Listed here are 12 point defects in crystals that contain gallium with their maximum shift of a host atom, maximum gap near the Fermi level and outward shift of the neighbours. The values come from calculations with PBE, run in GPAW.

```
crystal     crystal structure                                                                 defect  max. shift of a host atom (Å)  max. gap near the Fermi level (eV)  mean outward shift of neighbours (Å)
Al5GaAs6                 P3m1                      Ga-on-As antisite (site 1 of 6), cell of 48 atoms                           0.11                               0.212                                  0.06
GaTe                        –                             Ga-on-Te antisite, sheet, cell of 36 atoms                           0.08                               0.798                                  0.05
Ga3AlAs4                 P3m1                      Al-on-Ga antisite (site 2 of 3), cell of 32 atoms                           0.01                               0.464                                 -0.01
AlGa2As3                 P3m1                      Al-on-Ga antisite (site 2 of 2), cell of 24 atoms                           0.01                               0.652                                 -0.01
GaAlAs2                 P-4m2                                    Al-on-Ga antisite, cell of 32 atoms                           0.01                               0.943                                 -0.01
Ga2Se2S                    P1                       S-on-Se antisite (site 3 of 4), cell of 30 atoms                           0.06                               1.143                                 -0.04
LiGaSe2                   R3m                   Se vacancy (next to 1 Ga and 3 Li), cell of 27 atoms                           0.54                               0.710                                 -0.04
GaInAs2                 P-4m2  As vacancy, +1.5% biaxial strain in the (001) plane, cell of 31 atoms                           0.56                               0.422                                 -0.08
AlGaAg2Te4                I-4                                           Al vacancy, cell of 31 atoms                           0.17                               0.645                                 -0.16
AlGa4As5                   Cm                             As vacancy (site 2 of 5), cell of 29 atoms                           0.55                               0.497                                 -0.24
Ga2SeS                      –                                    Se vacancy, sheet, cell of 35 atoms                           0.34                               0.978                                 -0.28
Ga7Te10                   R32                             Te vacancy (site 3 of 5), cell of 33 atoms                           0.57                               0.573                                 -0.42
```

Similar maximum shift of a host atom does not imply similar outward shift of the neighbours: the Se vacancy in LiGaSe2 (0.54 Å, -0.04 Å) and the As vacancy in AlGa4As5 (0.55 Å, -0.24 Å) show this. Crystals with a larger maximum shift of a host atom tend to have a smaller outward shift of the neighbours.

The Ga-on-As antisite in Al5GaAs6 runs against this tendency: its maximum shift of a host atom of 0.11 Å is larger than that of the Al-on-Ga antisite in Ga3AlAs4 (0.01 Å), yet its outward shift of the neighbours, 0.06 Å, is larger than the -0.01 Å of the Al-on-Ga antisite in Ga3AlAs4. In the comparison of the As vacancy in GaInAs2 with the Se vacancy in Ga2SeS, too, the tendency does not hold. With 0.56 Å, the As vacancy in GaInAs2 has the larger maximum shift of a host atom of the two (the Se vacancy in Ga2SeS: 0.34 Å), yet its outward shift of the neighbours of -0.08 Å is larger than the -0.28 Å found for the Se vacancy in Ga2SeS. A mean maximum shift of a host atom of 0.14 Å holds for the 6 crystals that contain aluminium. For the remaining crystals it is 0.36 Å.